# Density of states near the Fermi level and distance to the site's neighbours of point defects in crystals that contain zirconium

Using Quantum ESPRESSO with PBEsol, density of states near the Fermi level and distance to the site's neighbours were calculated for 13 point defects in crystals that contain zirconium. The table gives the results.

| crystal | crystal structure | defect | DOS within 0.4 eV of the Fermi level (states/eV per atom) | mean distance to neighbours (Å) |
|---|---|---|---|---|
| ZrNbN2 | Pmma | 12.5% O | 0.361 | 2.2659 |
| ZrN | rock salt | 3.7% V | 0.326 | 2.2213 |
| ZrV2 | cubic Laves | 25% Ti | 1.678 | 2.9855 |
| ZrMo2 | cubic Laves | 6.25% Nb | 0.654 | 2.6908 |
| ZrNi2 | cubic Laves | 25% Fe | 1.129 | 2.4340 |
| ZrTi3N4 | Cmmm | 6.25% O | 0.404 | 2.2407 |
| Zr3Hf2Al | R32 | Ta-doped, cell of 24 atoms | 0.900 | 3.0789 |
| ZrNiP2 | P4/nmm | Sb-doped, cell of 32 atoms | 0.492 | 2.7401 |
| Zr3CN | R3c | 25% S | 0.535 | 2.4569 |
| Zr2Fe | I4/mcm | Co-doped, cell of 24 atoms | 1.081 | 2.7060 |
| Zr3Hf2TiN6 | P3m1 | 5.56% O | 0.335 | 2.3243 |
| ZrHfN2 | P-6m2 | 12.5% P | 0.265 | 2.5829 |
| Zr2Ti2C3N | R3m | 25% Nb | 0.247 | 2.2334 |

The distance to the site's neighbours mostly follows the density of states near the Fermi level: the higher the one, the larger the other, with some exceptions. Compare ZrNi2 with 25% Fe with Sb-doped ZrNiP2. The density of states near the Fermi level of ZrNi2 with 25% Fe is 1.129 states/eV per atom, that of Sb-doped ZrNiP2 0.492 states/eV per atom, and yet the distance to the site's neighbours of ZrNi2 with 25% Fe (2.4340 Å) is smaller than that of Sb-doped ZrNiP2 (2.7401 Å).

Here too the tendency breaks down. With 0.404 states/eV per atom, ZrTi3N4 with 6.25% O has a higher density of states near the Fermi level than ZrHfN2 with 12.5% P (0.265 states/eV per atom). Its distance to the site's neighbours of 2.2407 Å is nonetheless smaller than the 2.5829 Å found for ZrHfN2 with 12.5% P. The distance to the site's neighbours ranges from 2.2213 Å for ZrN with 3.7% V to 3.0789 Å for Ta-doped Zr3Hf2Al. The 7 crystals that contain nitrogen have a mean distance to the site's neighbours of 2.3322 Å. The others average 2.7725 Å.